Calculations with SevenNet-0 in SevenNet 0.13.0 give the shear modulus and density shown here. The set holds 8 crystals that contain cobalt. The calculations do not give the mean atomic mass. It follows directly from the formula.

| crystal | structure | shear modulus (GPa) | density (g/cm³) | mean atomic mass (u) |
|---|---|---|---|---|
| Mn2ZnCoF8 | P2/m | 27 | 4.106 | 32.18 |
| MnZnCo2F8 | Pm | 26 | 4.284 | 32.51 |
| Ba2CoCuO6 | P-3m1 | 21 | 5.853 | 49.31 |
| Nb3Al5Co4 | Pm | 48 | 6.345 | 54.11 |
| CoNi2PdSi2Ge2 | Pm | 33 | 7.420 | 60.52 |
| ZnAlFe2Co4 | P4/mmm | 69 | 7.777 | 54.97 |
| CoNi2Rh3 | R32 | 69 | 10.530 | 80.84 |
| Co6Pd3Ir | Pm | 61 | 11.174 | 86.51 |

In most cases, the shear modulus is higher when the density is higher. This is a tendency, not a law. One exception is Ba2CoCuO6 compared with Mn2ZnCoF8. The density of Ba2CoCuO6 is higher (5.853 g/cm³ against 4.106 g/cm³). Its shear modulus, 21 GPa, is still lower than the 27 GPa of Mn2ZnCoF8.